**Table of volume per atom and formation energy for crystals of space group C2/m**

This memo covers 12 crystals of space group C2/m. For each one the table gives the volume per atom and formation energy, calculated with SevenNet-l3i5 in SevenNet 0.13.0.

```
crystal    volume per atom (Å³)  formation energy (eV/atom)
Sn7Se5S2                 26.947                      -0.422
Ca4TaPS8                 22.526                      -1.263
SrAl2Ga2                 22.057                      -0.346
LuZrAu4                  19.795                      -0.737
AuPd2Pt12                15.813                      -0.015
Y6ScGaN8                 13.808                      -1.486
In2Ge2O7                 13.489                      -1.632
Hf3SnO8                  12.708                      -3.049
Sr2MgB2O6                11.722                      -2.812
AlGaCu2O4                10.774                      -1.701
HfTiGe2O8                10.708                      -2.416
MgZnO2                    9.925                      -2.005
```

In general, a higher formation energy goes with a larger volume per atom in this set, with some exceptions. An example against the trend: AuPd2Pt12 has a higher formation energy than Ca4TaPS8, -0.015 eV/atom compared with -1.263 eV/atom, and still a smaller volume per atom, 15.813 Å³ compared with 22.526 Å³. Averaged over the 6 crystals that contain oxygen, the formation energy is -2.269 eV/atom, against -0.712 eV/atom for the rest.